# Crystals of space group R3c that contain sulfur and their elastic constant C11 and elastic constant C13

The table lists the elastic constant C11 and elastic constant C13 of 6 crystals of space group R3c that contain sulfur, as calculated with PET-MAD-S 1.6 in UPET 0.3.1. No calculation is involved in the mean atomic mass, which is given by the formula of each crystal.

<table>
<tr><th>crystal</th><th>mean atomic mass (u)</th><th>C11 (GPa)</th><th>C13 (GPa)</th></tr>
<tr><td>AlInS3</td><td>48</td><td>159</td><td>49.89</td></tr>
<tr><td>GaInS3</td><td>56</td><td>123</td><td>39.90</td></tr>
<tr><td>Cu3AsS3</td><td>52</td><td>85</td><td>33.49</td></tr>
<tr><td>LiVS3</td><td>31</td><td>82</td><td>24.00</td></tr>
<tr><td>LiSbS3</td><td>45</td><td>81</td><td>36.71</td></tr>
<tr><td>Na3AsS3</td><td>34</td><td>52</td><td>14.97</td></tr>
</table>

As a rule, crystals whose elastic constant C11 is higher also have a higher elastic constant C13. The tendency is not followed by Cu3AsS3 and LiSbS3. Although the elastic constant C11 of Cu3AsS3 is higher (85 GPa against 81 GPa), its elastic constant C13 is lower than that of LiSbS3 (33.49 GPa against 36.71 GPa). The highest elastic constant C13 in the table is found for AlInS3 (49.89 GPa), the lowest for Na3AsS3 (14.97 GPa).